This table gives the Debye temperature and minimum optical phonon frequency of 17 crystals that contain oxygen. The values come from SevenNet-l3i5+D3(BJ) calculations run in SevenNet.

```
crystal	structure	elastic Debye temperature (K)	min. optical phonon at Γ (cm⁻¹)
Mg4NiO5	C2/m	794.4	194.27
Mg4CdO5	Immm	662.9	100.72
ZrGeO4	Cmmm	629.1	129.14
Sc3Zn2AlO8	R-3m	600.2	114.52
SiGeSn2O8	I-4m2	567.3	112.81
Ga2SiO5	Pnnm	562.8	79.65
Ba2SrZr3O9	P4/mmm	527.6	-46.90
Hf2SiGeO8	I-4	526.0	132.71
Ba2TaAlO6	P4/mmm	521.1	97.69
AlInCu2O4	P2/m	442.0	21.21
Cd4SiGeO8	P2/m	414.2	76.64
ZnO	wurtzite	377.9	88.26
LaMg2TaO6	C2/m	372.6	-111.84
CdSnO3	R32	355.6	73.50
Zn4SiSnO8	I-4	353.9	77.03
Sr2SiCO6	R32	340.0	58.26
BaGaBH2O3	P6_3/m	332.9	60.71
```

The Debye temperature mostly rises with the minimum optical phonon frequency. Crystals with a higher minimum optical phonon frequency usually show a higher Debye temperature. Zn4SiSnO8 and Ba2SrZr3O9 go against this tendency. Zn4SiSnO8 has the higher minimum optical phonon frequency of the two (77.03 cm⁻¹ against -46.90 cm⁻¹). Yet its Debye temperature is lower (353.9 K against 527.6 K). Hf2SiGeO8 is a further exception. Its minimum optical phonon frequency is higher than that of Mg4CdO5, at 132.71 cm⁻¹ against 100.72 cm⁻¹. Its Debye temperature is nevertheless lower, at 526.0 K against 662.9 K. The minimum optical phonon frequency ranges from -111.84 cm⁻¹ for LaMg2TaO6 to 194.27 cm⁻¹ for Mg4NiO5. The phonon frequencies below follow the usual convention for imaginary modes. A negative value marks an imaginary frequency. It means the structure, in this form, is not stable.